**Single layers: calculated electron affinity, ionisation energy and band gap**

This table holds the electron affinity, ionisation energy and band gap that I calculated for 6 single layers. The calculations were done with PBEsol in GPAW.

| crystal | electron affinity (eV) | ionisation energy (eV) | band gap (eV) |
|---|---|---|---|
| Ge3Sn3Se8S4 | 5.5 | 5.8 | 0.32 |
| RbNbCl6 | 5.5 | 7.6 | 2.14 |
| ZrHfS6 | 5.0 | 5.9 | 0.95 |
| ZnBi2S4 | 4.9 | 6.0 | 1.12 |
| Li3Ga2InS6 | 4.5 | 6.9 | 2.40 |
| Y2Sb4Te9 | 4.2 | 5.2 | 0.99 |

Sorting by ionisation energy shows a tendency: the crystals with a higher ionisation energy mostly have a larger band gap. Ge3Sn3Se8S4 and Y2Sb4Te9 are an exception. Ge3Sn3Se8S4 has the higher ionisation energy (5.8 eV against 5.2 eV). Yet its band gap is smaller, at 0.32 eV against 0.99 eV. The largest value of band gap in this set, 2.40 eV, is that of Li3Ga2InS6. The smallest, 0.32 eV, is that of Ge3Sn3Se8S4.